Calculated outward shift of the neighbours, defect formation energy and gap between filled and empty levels of point defects in crystals that contain carbon

Below are the outward shift of the neighbours, defect formation energy and gap between filled and empty levels of 9 point defects in crystals that contain carbon. All values come from calculations with PBEsol in GPAW.

| crystal | crystal structure | defect | mean outward shift of neighbours (Å) | defect formation energy (eV) | gap between filled and empty levels (eV) |
|---|---|---|---|---|---|
| Y6AlGaC2 | Fm-3m | Ga-on-Y antisite, cell of 30 atoms | −0.136 | 1.647 | 0.00 |
| Si5GeC6 | P3m1 | C-on-Ge antisite, cell of 48 atoms | −0.272 | 2.130 | 1.33 |
| Si5PbC6 | Pm | Si-on-C antisite (site 3 of 6), cell of 24 atoms | 0.219 | 3.688 | 0.00 |
| TiSiC2 | R3m | Ti vacancy, cell of 27 atoms | 0.031 | 7.718 | 0.00 |
| Si8Ge7C | C2 | Si vacancy (site 3 of 4), cell of 31 atoms | 0.475 | 2.560 | 0.00 |
| SiGe3C4 | Cm | C vacancy (site 4 of 4), cell of 31 atoms | −0.004 | 2.406 | 0.12 |
| SnC | P6_3mc | Sn-on-C antisite (site 1 of 3), cell of 36 atoms | 0.380 | 3.920 | 0.20 |
| Si6Ge5C | Cm | Si vacancy (site 3 of 4), cell of 35 atoms | −0.384 | 1.583 | 0.00 |
| SiC | wurtzite | Si-on-C antisite, cell of 36 atoms | 0.255 | 4.668 | 1.44 |

Of all entries, the Si vacancy in Si8Ge7C shows the largest outward shift of the neighbours and the Si vacancy in Si6Ge5C the smallest, with 0.475 Å and −0.384 Å respectively. In general, a larger outward shift of the neighbours goes with a higher defect formation energy in this table. The tendency does not hold for the Si vacancy in Si8Ge7C and the Ti vacancy in TiSiC2. Of the two, the Si vacancy in Si8Ge7C has the larger outward shift of the neighbours (0.475 Å against 0.031 Å), while its defect formation energy is lower: 2.560 eV against 7.718 eV. For the defects, which are neutral, the energies assume that atoms are exchanged with the pure elements.